# Calculated density and volume per atom of crystals of space group Imm2

Using CP2K 2026.2 with LDA, the density and volume per atom were calculated for each of 12 crystals of space group Imm2, and the table records the results.

| crystal | density (g/cm³) | volume per atom (Å³) |
|---|---|---|
| NaNO2 | 2.35 | 12.207 |
| Ga3PN2 | 5.43 | 13.658 |
| Mg2Hg3O5 | 8.48 | 14.305 |
| GaIn4N5 | 6.91 | 14.395 |
| Bi3N5 | 9.77 | 14.808 |
| B3Sb2As | 6.08 | 15.979 |
| Zn5TeSeS3 | 5.00 | 20.897 |
| Ga3As2P | 5.06 | 21.336 |
| Ga3Sb2P | 5.39 | 24.814 |
| SiGe5Sn4 | 5.56 | 25.852 |
| Ga3Bi2P | 6.89 | 26.423 |
| In2Sb2Te3Se3 | 6.70 | 27.074 |

In this table, the density and the volume per atom showed no clear relation to each other. The density was computed as the mean atomic mass divided by the volume per atom. The factor 1.6605 converted the ratio from u per Å³ to g/cm³. A useful comparison was that of GaIn4N5 with Ga3Bi2P. Their densities of 6.91 g/cm³ and 6.89 g/cm³ were almost equal, while their volumes per atom of 14.395 Å³ and 26.423 Å³ were not.